## Crystals of space group Pm-3m: densities of states near the Fermi level from calculations

For 14 crystals of space group Pm-3m we calculated the densities of states near the Fermi level with PBE in SIESTA 5.4.2, and the table collects the results. These calculations use structures that were relaxed with a different method, PBEsol. Keep in mind that the mean atomic mass comes from the formula, not from the calculations.

| crystal | mean atomic mass (u) | DOS within 0.2 eV of the Fermi level (states/eV per atom) |
|---|---|---|
| Hf3TiN4 | 79.92 | 0.4 |
| V3CdN | 55.85 | 1.4 |
| Fe4C | 47.08 | 1.0 |
| Fe4P | 50.87 | 1.0 |
| ZrHf3N4 | 85.34 | 0.3 |
| Mg4N | 22.25 | 0.4 |
| Fe4N | 47.48 | 1.1 |
| Ga3InN4 | 47.50 | 0.1 |
| Co4N | 49.95 | 1.3 |
| Ti3CdN | 54.00 | 0.8 |
| Mn3AlN | 41.16 | 0.6 |
| CdNi3N | 60.50 | 0.7 |
| Mn3GaN | 49.71 | 0.7 |
| TiO | 31.93 | 0.8 |

The density of states near the Fermi level is highest for V3CdN (1.4 states/eV per atom) and lowest for Ga3InN4 (0.1 states/eV per atom). Sorting by density of states near the Fermi level tells you little about the mean atomic mass. The two don't follow each other in any obvious way in this set. Averaged over the 3 crystals that contain iron, the density of states near the Fermi level is 1.0 states/eV per atom. Over the remaining crystals it is 0.7 states/eV per atom.